## Crystals of three elements and their calculated band gap and effective electron mass

For 8 crystals of three elements, we calculated the band gap and effective electron mass with LDA, using VASP, and collect the results in the following table. The geometries entering these calculations come from a prior relaxation with r2SCAN. The mean atomic mass is given for reference. It depends only on the formula and was not computed.

| crystal | mean atomic mass (u) | band gap (eV) | electron mass (mₑ) |
|---|---|---|---|
| AlIn4P5 (R3m) | 64 | 0.72 | 0.1 |
| ScCuTe2 (I-42d) | 91 | 0.98 | 1.2 |
| ZrCoBi (half-Heusler) | 120 | 0.99 | 1.6 |
| TiSiC2 (P6_3mc) | 25 | 1.10 | 0.7 |
| WSnO5 (I4mm) | 55 | 2.14 | 1.4 |
| ScTaO4 (P2_1) | 48 | 3.08 | 2.0 |
| Na2TeO3 (P-3) | 37 | 3.21 | 1.1 |
| Si3GeO8 (C2/m) | 24 | 3.97 | 0.5 |

The band gap is largest for Si3GeO8 (3.97 eV) and smallest for AlIn4P5 (0.72 eV). In most cases, a larger band gap goes together with a lower mean atomic mass. The trend does not hold for ZrCoBi and AlIn4P5. Although ZrCoBi has the larger band gap of the two (0.99 eV against 0.72 eV), its mean atomic mass is higher than that of AlIn4P5 (120 u against 64 u). ScTaO4 and TiSiC2 are likewise an exception, since ScTaO4 has the larger band gap, 3.08 eV compared with 1.10 eV, but a mean atomic mass that is higher: 48 u compared with 25 u. If the table is split into the 4 crystals that contain oxygen and the others, the mean band gap is 3.10 eV for the first group and 0.95 eV for the second.